# Calculated band gaps of crystals with the zinc-blende structure

Using TASK in GPAW, we calculated the band gaps of 8 crystals with the zinc-blende structure, and the results are collected in the table below. Each structure had first been relaxed with PBEsol, a separate method from that used for the calculations themselves. Mean atomic masses come straight from the formulae rather than from the calculations.

| crystal | band gap (eV) | mean atomic mass (u) |
|---|---|---|
| BaO | 4.8 | 76.7 |
| ZnTe | 2.7 | 96.5 |
| AlSb | 2.2 | 74.4 |
| CdTe | 2.0 | 120.0 |
| SiSn | 1.2 | 73.4 |
| InSb | 0.5 | 118.3 |
| InN | 0.3 | 64.4 |
| HgTe | 0.0 | 164.1 |

- BaO has the largest band gap in the table, 4.8 eV, and HgTe the smallest band gap, 0.0 eV.
- There is no obvious pattern linking the band gap to the mean atomic mass in this set.
- Where only one element changes, going down a group of the periodic table, the band gap drops each time (ZnTe 2.7 eV, CdTe 2.0 eV, HgTe 0.0 eV).